### Results for films with (11-20) faces: electron affinity and minimum direct gap

The table covers 19 films with (11-20) faces. Their electron affinity and minimum direct gap were obtained from calculations with RPBE in GPAW 26.7.0. The structures used here come from an earlier relaxation with PBE.

```
crystal          crystal structure                    film  electron affinity (eV)  minimum direct gap (eV)
GaInN2(11-20)                    –  7 Å, Ga at the surface                   4.695                    0.850
InN(11-20)                       –  7 Å, In at the surface                   4.619                    0.686
InAlN2(11-20)                    –  7 Å, Al at the surface                   4.242                    1.102
Si2GeC(11-20)                 P3m1                   8.7 Å                   4.232                    0.279
InCuTe2(11-20)                P3m1                   6.6 Å                   4.185                    0.510
SiSnC2(11-20)               P6_3mc                   6.7 Å                   4.167                    0.731
RbAsF6(11-20)                  R-3                  11.7 Å                   4.145                    5.080
InCuSeS(11-20)                 R3m                   8.0 Å                   4.080                    0.355
Cd2AsCl(11-20)                P3m1                   6.7 Å                   4.006                    1.109
Al2PN(11-20)                   R3m                   6.9 Å                   3.790                    1.444
GaAlSb2(11-20)                P3m1                  11.0 Å                   3.786                    1.092
GaCuPCl(11-20)                 R3m                   3.9 Å                   3.273                    2.264
AlGaB2N4(11-20)               P3m1                   4.3 Å                   3.248                    1.571
TiSiC2(11-20)                 P3m1                   8.1 Å                   3.178                    1.012
MgCd2Te3(11-20)               P3m1                   4.7 Å                   3.018                    2.461
Ge(11-20)                 P6_3/mmc         8.1 Å, H-capped                   3.002                    1.598
ScInN2(11-20)                    –  7 Å, Sc at the surface                   2.308                    1.398
LaLu2YO6(11-20)                  –   8 Å, Y at the surface                   1.739                    2.675
LaLuO3(11-20)                    –  8 Å, La at the surface                   1.334                    2.844
```

Across the table, the electron affinity largely falls as the minimum direct gap rises. The trend does not hold for RbAsF6(11-20) compared with ScInN2(11-20). With a minimum direct gap of 5.080 eV against 1.398 eV, RbAsF6(11-20) still has the larger electron affinity, 4.145 eV against 2.308 eV. The electron affinity ranges from 1.334 eV for LaLuO3(11-20) to 4.695 eV for GaInN2(11-20).